# A table of density, mean nearest-neighbour distance and formation energy for crystals of space group Cm

The table below lists the density, mean nearest-neighbour distance and formation energy of 7 crystals of space group Cm, calculated with PBEsol in VASP 6.6.1. Unlike the other columns, the mean atomic mass needs no calculation. The formula gives it.

| crystal | density (g/cm³) | mean nearest-neighbour distance (Å) | mean atomic mass (u) | formation energy (eV/atom) |
|---|---|---|---|---|
| Ga2B3N5 | 5.149 | 1.637 | 24.19 | -0.813 |
| Mg2BeCdS4 | 2.987 | 2.282 | 37.28 | -1.072 |
| CoNiPt2Ir4Si8 | 11.307 | 2.348 | 93.83 | -0.729 |
| Al2GaAsP2 | 3.408 | 2.378 | 43.43 | -0.469 |
| Al5InSbAs3P2 | 3.827 | 2.441 | 54.85 | -0.346 |
| GaIn5Sb3As3 | 5.638 | 2.650 | 102.82 | -0.116 |
| In4SbAs3 | 5.615 | 2.654 | 100.73 | -0.150 |

Now compare mean nearest-neighbour distance and formation energy. Crystals with a larger mean nearest-neighbour distance mostly have a higher formation energy as well. This is a tendency, not a strict rule. Here is a case that breaks the rule. Mg2BeCdS4 has a mean nearest-neighbour distance of 2.282 Å, Ga2B3N5 one of 1.637 Å. So the mean nearest-neighbour distance is larger for Mg2BeCdS4. Its formation energy is -1.072 eV/atom, though, and that is lower than -0.813 eV/atom for Ga2B3N5. In this set, In4SbAs3 has the largest mean nearest-neighbour distance: 2.654 Å. Ga2B3N5 lies at the other end, with 1.637 Å.